Runs in MACE with MACE-MPA-0 gave the Debye temperature and elastic constant C44 of the 14 crystals that contain silicon listed in the table.

```
crystal             elastic Debye temperature (K)  C44 (GPa)
Si4Ge7Sn3 (R3m)                             278.9       24.7
SiSn (wurtzite)                             271.2       25.2
Si2SnC (I-42d)                              259.0       28.1
Cd2SiGeO6 (R3)                              442.0       28.6
SiSn (zinc blende)                          268.5       31.6
SiGe (R-3m)                                 414.1       41.1
Ni3PdSi4 (R3)                               401.5       52.3
V4Ni4Si3Pb (P-43m)                          383.8       57.6
CaLi2SiO4 (P3_121)                          654.7       61.4
ZrHfSiGeO8 (I-4)                            564.7       72.3
FeNi3Si4 (R3)                               564.0       97.6
Mg4TiSiO8 (F-43m)                           776.7       98.9
Lu2Si2O7 (Fd-3m)                            601.0      101.1
NbSi2 (P6_222)                              661.7      128.8
```

In most cases, a crystal with a higher elastic constant C44 also showed a higher Debye temperature. Against this tendency, the Debye temperature of V4Ni4Si3Pb (383.8 K) was lower than that of Cd2SiGeO6 (442.0 K), even though V4Ni4Si3Pb had the higher elastic constant C44 (57.6 GPa against 28.6 GPa). Si2SnC and Si4Ge7Sn3 also went against the trend. Si2SnC had the higher elastic constant C44 of the two (28.1 GPa against 24.7 GPa), but its Debye temperature was lower, at 259.0 K against 278.9 K for Si4Ge7Sn3. Of the crystals in the table, Mg4TiSiO8 had the highest Debye temperature (776.7 K) and Si2SnC the lowest Debye temperature (259.0 K). FeNi3Si4 and Mg4TiSiO8 had nearly the same elastic constant C44 (97.6 GPa and 98.9 GPa) but clearly different values of Debye temperature (564.0 K and 776.7 K).